Calculated outward shift of the neighbours and density of states near the Fermi level of 7 point defects in crystals that contain selenium (r2SCAN+D3(BJ), the unnamed code).

<table>
<tr><th>crystal</th><th>crystal structure</th><th>defect</th><th>mean outward shift of neighbours (Å)</th><th>DOS within 0.4 eV of the Fermi level (states/eV per atom)</th></tr>
<tr><td>Hf2TeSe2S</td><td>P3m1</td><td>Se-on-Te antisite, cell of 24 atoms</td><td>-0.04</td><td>0.1</td></tr>
<tr><td>Pt3SnSe6S2</td><td>P3m1</td><td>S vacancy (next to 3 Sn), cell of 35 atoms</td><td>0.05</td><td>0.1</td></tr>
<tr><td>GeSeS</td><td>P-3m1</td><td>S-on-Ge antisite (next to 6 Se), cell of 54 atoms</td><td>0.00</td><td>0.1</td></tr>
<tr><td>AuSe</td><td>C2/m</td><td>Au vacancy (2-fold site), cell of 23 atoms</td><td>0.57</td><td>0.2</td></tr>
<tr><td>Hf5Te3Se7</td><td>P3m1</td><td>Hf vacancy (site 3 of 5), cell of 59 atoms</td><td>0.04</td><td>0.2</td></tr>
<tr><td>Pt5Te2Se8</td><td>P-3m1</td><td>Pt vacancy (site 2 of 3), cell of 44 atoms</td><td>0.07</td><td>0.2</td></tr>
<tr><td>ZrHfTe2Se2</td><td>P2/m</td><td>Zr vacancy, cell of 23 atoms</td><td>0.07</td><td>0.3</td></tr>
</table>

A larger outward shift of the neighbours tends to go with a higher density of states near the Fermi level, with some exceptions. The trend does not hold for the Au vacancy in AuSe and the Zr vacancy in ZrHfTe2Se2. The Au vacancy in AuSe has the larger outward shift of the neighbours, 0.57 Å against 0.07 Å, but its density of states near the Fermi level is lower, 0.2 states/eV per atom against 0.3 states/eV per atom.

The mean outward shift of the neighbours is 0.00 Å among the 3 crystals that contain sulfur and 0.19 Å among the others. The largest outward shift of the neighbours belongs to the Au vacancy in AuSe, at 0.57 Å. The smallest outward shift of the neighbours belongs to the Se-on-Te antisite in Hf2TeSe2S, at -0.04 Å.